For 10 crystals that contain platinum, density of states near the Fermi level and maximum atomic spin moment were calculated with PBEsol using SIESTA. The results are given below. Structural relaxation was performed separately, with LDA.

| crystal | DOS within 0.2 eV of the Fermi level (states/eV per atom) | max. spin moment of an atom (μB) |
|---|---|---|
| MnFeNi4Pt2 (Pmmm) | 0.8 | 3.386 |
| TiFeNi4Pt2 (Pmmm) | 0.6 | 3.146 |
| CrFeNi4Pt2 (Pmmm) | 1.1 | 3.063 |
| MnCoNi3Pt3 (P-4m2) | 1.4 | 3.000 |
| FeNi4PdPt2 (Pmmm) | 1.1 | 2.923 |
| CoPt (R-3m) | 1.0 | 1.837 |
| CoNi4PdPt2 (Pmmm) | 1.3 | 1.787 |
| Co5Pd2Pt (P3m1) | 0.9 | 1.765 |
| CoNi4Pt2Ru (Pmmm) | 1.5 | 1.660 |
| NiPt (R-3m) | 1.5 | 0.766 |

The maximum atomic spin moment is almost equal for CoNi4PdPt2 (1.787 μB) and Co5Pd2Pt (1.765 μB). The density of states near the Fermi level, however, differs clearly: 1.3 states/eV per atom against 0.9 states/eV per atom. Maximum atomic spin moment and density of states near the Fermi level tend to move in opposite directions in this table.

The tendency does not hold for MnCoNi3Pt3 compared with Co5Pd2Pt. Although the maximum atomic spin moment of MnCoNi3Pt3 is larger (3.000 μB against 1.765 μB), its density of states near the Fermi level, 1.4 states/eV per atom, is higher than the 0.9 states/eV per atom of Co5Pd2Pt. For the subset of 4 crystals that contain iron, the average density of states near the Fermi level is 0.9 states/eV per atom. The complementary subset averages 1.3 states/eV per atom.